# Elastic constant C12, Poisson's ratio, formation energy and elastic constant C11 of crystals that contain rhenium

Calculations with MACE-MPA-0, run in MACE, provide the elastic constant C12, Poisson's ratio, formation energy and elastic constant C11 of the 9 crystals that contain rhenium in the table below.

```
crystal                C12 (GPa)  Poisson's ratio  formation energy (eV/atom)  C11 (GPa)
Pt3Re (I4/mmm)               239             0.32                     −0.0330     461.28
ReW3 (P4_2/mmc)              203             0.37                      0.1634     487.61
V2Ga2CoRe3 (R3m)             203             0.34                     −0.0963     404.02
TaCoRe (P3m1)                201             0.39                      0.0690     355.16
FeNi5PdRe (P4/mmm)           175             0.31                      0.0330     281.72
NiReSb (half-Heusler)        141             0.42                      0.6211     209.88
La2ReO5 (P4/n)                99             0.33                     −2.9929     213.24
Sr2LiReO6 (Fm-3m)             72             0.28                     −2.4821     136.52
Ba2LiReO6 (Fm-3m)             65             0.30                     −2.4726     107.11
```

The lowest formation energy belongs to La2ReO5 (−2.9929 eV/atom), the highest formation energy to NiReSb (0.6211 eV/atom). In most cases, a crystal with a higher Poisson's ratio also shows a higher formation energy. Compare V2Ga2CoRe3 with FeNi5PdRe: the Poisson's ratio is 0.34 for V2Ga2CoRe3 and 0.31 for FeNi5PdRe, while the formation energy is −0.0963 eV/atom and 0.0330 eV/atom. So the crystal with the higher Poisson's ratio here has the lower formation energy. The mean formation energy is −2.6492 eV/atom among the 3 crystals that contain oxygen, compared with 0.1262 eV/atom among the others.

Calculations of this kind do not show whether all of these crystals can be made, and some of them exist only on paper.